Here we look at 6 crystals that contain fluorine. Their densities of states near the Fermi level were calculated with LDA+U, using GPAW, and are collected in the table. Before these calculations, the structures were relaxed with a different method, PBEsol. No calculation is needed for the mean atomic mass, which is determined by the formula alone.

| crystal | DOS within 0.2 eV of the Fermi level (states/eV per atom) | mean atomic mass (u) |
|---|---|---|
| TaTeF2 (P4/mmm) | 0.515 | 87 |
| NbTeF2 (P4/mmm) | 0.562 | 65 |
| VTeF2 (P4/mmm) | 0.344 | 54 |
| InRuF4 (P-43m) | 0.984 | 49 |
| MnInF4 (P-43m) | 0.307 | 41 |
| CrInF4 (P-43m) | 0.953 | 40 |

In this set, no crystal has a density of states near the Fermi level above that of InRuF4 (0.984 states/eV per atom), and none has one below that of MnInF4 (0.307 states/eV per atom). Knowing the mean atomic mass of a crystal here tells us little about its density of states near the Fermi level.